### Computed formation energy and mean nearest-neighbour distance across a set of crystals of space group Amm2 that contain nitrogen

The table below lists the formation energy and mean nearest-neighbour distance of 17 crystals of space group Amm2 that contain nitrogen, all calculated with PBEsol in the unnamed code.

| crystal | formation energy (eV/atom) | mean nearest-neighbour distance (Å) |
|---|---|---|
| TiTaNbN3 | -1.402 | 2.1782 |
| Ta3Nb2N5 | -1.335 | 2.2083 |
| Ta2VN3 | -1.294 | 2.1511 |
| Hf2TiTaN2 | -1.281 | 2.1217 |
| ZrTi2VN2 | -1.278 | 2.0509 |
| Zr3Ta2CN4 | -1.178 | 2.2448 |
| Hf2TiMoN2 | -1.170 | 2.0900 |
| Ta3CN2 | -1.006 | 2.0848 |
| Nb3CN2 | -0.968 | 2.0839 |
| Ta2WMoN4 | -0.872 | 2.1850 |
| V3CN2 | -0.820 | 1.9240 |
| ZrTiW2N2 | -0.788 | 2.0482 |
| Ca4InAuN2 | -0.776 | 2.4641 |
| TaNbRuN3 | -0.687 | 2.1480 |
| TaWMo2N4 | -0.672 | 2.1660 |
| TiW2CN2 | -0.657 | 2.1486 |
| Al2In2As3N | -0.234 | 2.2604 |

Among these crystals, Al2In2As3N has the highest formation energy, -0.234 eV/atom, and TiTaNbN3 the lowest formation energy, -1.402 eV/atom. Here the mean nearest-neighbour distance and the formation energy appear to be largely unrelated. Splitting the table into the 4 crystals that contain tungsten and the rest gives mean values of formation energy of -0.747 eV/atom and -1.033 eV/atom, respectively.